## Crystals of space group I4/mcm that contain copper: formation energy, lattice parameter a and density

The following table gives formation energy, lattice parameter a and density for 7 crystals of space group I4/mcm that contain copper. Each value is a calculated one. The method is SevenNet-0, and the program is SevenNet 0.13.0.

| crystal | formation energy (eV/atom) | a (Å) | density (g/cm³) |
|---|---|---|---|
| CuIr2 | 0.33 | 6.18 | 17.5 |
| CuAu2 | 0.01 | 6.23 | 15.5 |
| Th2Cu | -0.10 | 7.34 | 11.4 |
| In2Cu | 0.00 | 6.69 | 8.0 |
| CdCuF4 | -1.84 | 5.45 | 5.4 |
| ZnCuF4 | -1.80 | 5.14 | 5.1 |
| Al2Cu | -0.17 | 6.08 | 4.4 |

The density is highest for CuIr2, at 17.5 g/cm³. It is lowest for Al2Cu, at 4.4 g/cm³. Crystals with a higher density mostly have a higher formation energy as well. An exception is CdCuF4. Its density of 5.4 g/cm³ is higher than the 4.4 g/cm³ of Al2Cu. Its formation energy of -1.84 eV/atom is lower than the -0.17 eV/atom of Al2Cu.